**Calculated outward shift of the neighbours and maximum shift of a host atom of point defects in crystals that contain tin**

For 15 point defects in crystals that contain tin, the outward shift of the neighbours and maximum shift of a host atom were calculated with PBE using VASP 6.6.1. The results are given below.

```
crystal    crystal structure                                                       defect  mean outward shift of neighbours (Å)  max. shift of a host atom (Å)
Si4GeSn                 Imm2         Si vacancy (next to 2 Si and 2 Sn), cell of 29 atoms                                −0.452                           1.85
Sr2ZrSnO6               I4/m                          Zr-on-Sr antisite, cell of 30 atoms                                −0.193                           0.39
InAg6Sn               P4/mmm  In-on-Ag antisite (next to 8 Ag and 4 In), cell of 32 atoms                                 0.040                           0.09
GeSn             zinc blende                                 Sn vacancy, cell of 31 atoms                                −0.512                           0.51
Ge3Sn3N8                  R3                                 Ge vacancy, cell of 27 atoms                                 0.274                           0.61
HfSnO4                  Cmmm                          Hf-on-Sn antisite, cell of 24 atoms                                −0.001                           0.01
IrSn               NiAs type                          Sn-on-Ir antisite, cell of 36 atoms                                 0.106                           0.21
GeSn3O8                 Cmmm                    O vacancy (site 3 of 3), cell of 23 atoms                                −0.055                           0.17
Nb6InSn                 Pm-3                                 In vacancy, cell of 31 atoms                                −0.065                           0.07
Zn2GeSnO6                 R3                                 Ge vacancy, cell of 39 atoms                                 0.191                           0.39
Pd3Sn             Cu3Au type                          Sn-on-Pd antisite, cell of 32 atoms                                 0.026                           0.18
SiGeSn2O8               Pmmm            Ge-on-Sn antisite (site 1 of 2), cell of 24 atoms                                −0.094                           0.13
GaPt6Sn               P4/mmm         Pt vacancy (next to 8 Pt and 4 Sn), cell of 31 atoms                                −0.050                           0.12
SnSiO4                  P2_1                          Sn-on-Si antisite, cell of 24 atoms                                 0.316                           0.36
SnGeSiC                P-4m2                          Sn-on-Si antisite, cell of 32 atoms                                 0.206                           0.28
```

No consistent relation between the outward shift of the neighbours and the maximum shift of a host atom is apparent here.